### Formation energy and density for crystals of four elements

For 9 crystals of four elements, the table reports formation energy and density. All entries come from PBE calculations run in the unnamed plane-wave code.

```
crystal       structure  formation energy (eV/atom)  density (g/cm³)
Ta3Nb2VN6            P3                      −1.109             10.7
Au4SnPbP4          Amm2                      −0.164              9.6
Hg3Pb3Te5S         Pmmm                      −0.150              8.4
Cd3Ni2Ag2Sn3         Pm                      −0.025              8.3
Zn3CdTe2S2         Cmm2                      −0.555              5.0
NaCo5O3F5            Cm                      −1.304              4.6
Rb2HfI5Cl          I4mm                      −1.455              4.2
V2MnCdO7             C2                      −2.030              4.2
KLiPdBr4           Pmmm                      −1.113              3.6
```

Among all entries, Cd3Ni2Ag2Sn3 shows the highest formation energy (−0.025 eV/atom) and V2MnCdO7 the lowest (−2.030 eV/atom). Sorting by density shows a tendency: the higher the density, the higher the formation energy, with some departures. Consider Ta3Nb2VN6 and Cd3Ni2Ag2Sn3. Although the density of Ta3Nb2VN6 is higher (10.7 g/cm³ against 8.3 g/cm³), its formation energy is lower: −1.109 eV/atom against −0.025 eV/atom.